Calculations with LDA in VASP provide the density and volume per atom of the 9 crystals that contain magnesium gathered in the table below. The mean atomic mass is listed alongside the calculated values, although it follows simply from the composition given by the formula.

| crystal | structure | mean atomic mass (u) | density (g/cm³) | volume per atom (Å³) |
|---|---|---|---|---|
| MgSnSb2 | P-4m2 | 96.63 | 4.82 | 33.29 |
| CaMg | NiAs type | 32.19 | 1.79 | 29.88 |
| Mg2Sb3 | P-3m1 | 82.78 | 5.18 | 26.54 |
| MgSc | CsCl type | 34.63 | 2.67 | 21.57 |
| LiMg | Pmma | 15.62 | 1.38 | 18.78 |
| LiMg | P4/mmm | 15.62 | 1.39 | 18.73 |
| MgNiGe | Pnma | 51.88 | 6.03 | 14.29 |
| MgAl2C2 | P-3m1 | 20.46 | 3.07 | 11.06 |
| MgH2 | P6/mmm | 8.77 | 1.89 | 7.71 |

The mean atomic mass and the density tend to go together: where the mean atomic mass is higher, the density is mostly higher as well. The tendency does not hold everywhere. Compared with MgNiGe, MgSnSb2 has the higher mean atomic mass (96.63 u against 51.88 u) but a density that is lower, 4.82 g/cm³ against 6.03 g/cm³. That MgSnSb2 is less dense than MgNiGe despite its heavier atoms follows from the room those atoms occupy. The volume per atom is 33.29 Å³ for MgSnSb2, compared with 14.29 Å³ for MgNiGe, and because density equals mean atomic mass over volume per atom, this is the whole reason. Of the crystals listed, MgNiGe has the highest density, 6.03 g/cm³, and LiMg (Pmma) the lowest, at 1.38 g/cm³.

Volumes calculated with LDA tend to be slightly smaller than measured, so the resulting densities are slightly too high.